## Elastic constant C44, elastic constant C11 and mean nearest-neighbour distance across crystals that contain strontium

The table below lists 17 crystals that contain strontium with their elastic constant C44, elastic constant C11 and mean nearest-neighbour distance, all calculated with PBEsol in the unnamed code.

| crystal | structure | C44 (GPa) | C11 (GPa) | mean nearest-neighbour distance (Å) |
|---|---|---|---|---|
| Sr2VReO6 | Fm-3m | 85 | 362.43 | 2.09 |
| Sr2NbAlO6 | P4/mmm | 110 | 359.18 | 2.08 |
| SrHfTi2O6 | P4/mmm | 36 | 346.86 | 2.05 |
| BaSrTiNbO6 | F-43m | 96 | 344.40 | 2.15 |
| KSrTi2O6 | P4/mmm | 93 | 303.42 | 2.11 |
| Sr3Zr2RuO9 | P-3m1 | 111 | 287.78 | 2.17 |
| BaSrHfPbO6 | P4_2/mmc | 69 | 251.93 | 2.24 |
| SrGa2Pt3 | P6/mmm | 61 | 229.45 | 2.68 |
| Sr2LiReO6 | Fm-3m | 70 | 163.54 | 2.07 |
| SrHfP2 | R-3m | 71 | 148.91 | 2.73 |
| SrCuAgGe2 | I-4m2 | 43 | 137.46 | 2.68 |
| SrCa2F6 | P-3m1 | 45 | 126.36 | 2.35 |
| SrPb2F6 | P-3m1 | 29 | 109.33 | 2.52 |
| SrCdGe | P-6m2 | 22 | 104.56 | 2.89 |
| SrAlGaS4 | P4/nbm | 21 | 64.01 | 2.39 |
| SrCaSb | I4/mmm | 22 | 62.32 | 3.31 |
| BaSr3 | Fm-3m | 13 | 14.15 | 4.10 |

- There is a tendency for the elastic constant C44 to be higher where the elastic constant C11 is higher.
- SrHfTi2O6 has a higher elastic constant C11 than SrHfP2 (346.86 GPa vs. 148.91 GPa), yet the elastic constant C44 of SrHfTi2O6 is lower: 36 GPa vs. 71 GPa.
- SrHfTi2O6 and BaSrTiNbO6 have nearly the same elastic constant C11 (346.86 GPa and 344.40 GPa), but clearly different elastic constants C44: 36 GPa and 96 GPa.
- Averaged over the 8 entries that contain oxygen, the elastic constant C44 is 84 GPa. The remaining crystals average 36 GPa.
- Sr3Zr2RuO9 has the highest elastic constant C44 in the table at 111 GPa, and BaSr3 the lowest elastic constant C44 at 13 GPa.